# Computed density of states near the Fermi level and maximum atomic spin moment for films that contain chromium

Below are density of states near the Fermi level and maximum atomic spin moment for 15 films that contain chromium. All numbers come from our own LDA calculations in SIESTA 5.4.2. The structures come from an earlier relaxation with PBEsol, a different method from the one used here.

| crystal | crystal structure | film | DOS within 0.2 eV of the Fermi level (states/eV per atom) | max. spin moment of an atom (μB) |
|---|---|---|---|---|
| CrMo(010) | Cmmm | 6.4 Å | 1.19 | 0.6 |
| CrN(11-20) | P6_3/mmc | 5.3 Å | 0.80 | 1.0 |
| Ti2CrN3(10-10) | P-3m1 | 7.7 Å | 0.46 | 1.8 |
| TaCrN2(010) | Cm | 6.2 Å | 0.58 | 1.8 |
| CrCo2Pd3O6(010) | C2/m | 12.8 Å | 0.54 | 2.4 |
| TiCrN2(110) | P4/mmm | 8.3 Å | 0.56 | 2.4 |
| CrO2(001) | P4_2/mnm | 7.2 Å | 0.22 | 2.5 |
| HfTiCrN3(110) | I4mm | 6.5 Å | 0.28 | 2.7 |
| CrFeTe2(11-20) | P-3m1 | 4.0 Å | 1.49 | 3.0 |
| Cr3NiSb4(10-10) | P-3m1 | 10.3 Å | 0.65 | 3.1 |
| ZnCrFeCo(110) | F-43m | 6.1 Å | 1.17 | 3.4 |
| CrSb2(010) | Pnnm | 6.8 Å | 0.72 | 3.4 |
| Cr3Se4(001) | C2/m | 16.8 Å | 0.48 | 3.5 |
| BaCr2As2(101) | I4/mmm | 3.8 Å | 0.52 | 3.7 |
| CrTe(10-10) | NiAs type | 10.5 Å | 0.62 | 3.8 |

Among these crystals, CrTe(10-10) shows the largest maximum atomic spin moment (3.8 μB), while CrMo(010) shows the smallest (0.6 μB). For this set, knowing the density of states near the Fermi level tells us little about the maximum atomic spin moment. The 5 crystals that contain nitrogen have a mean maximum atomic spin moment of 1.9 μB. The others average 2.9 μB.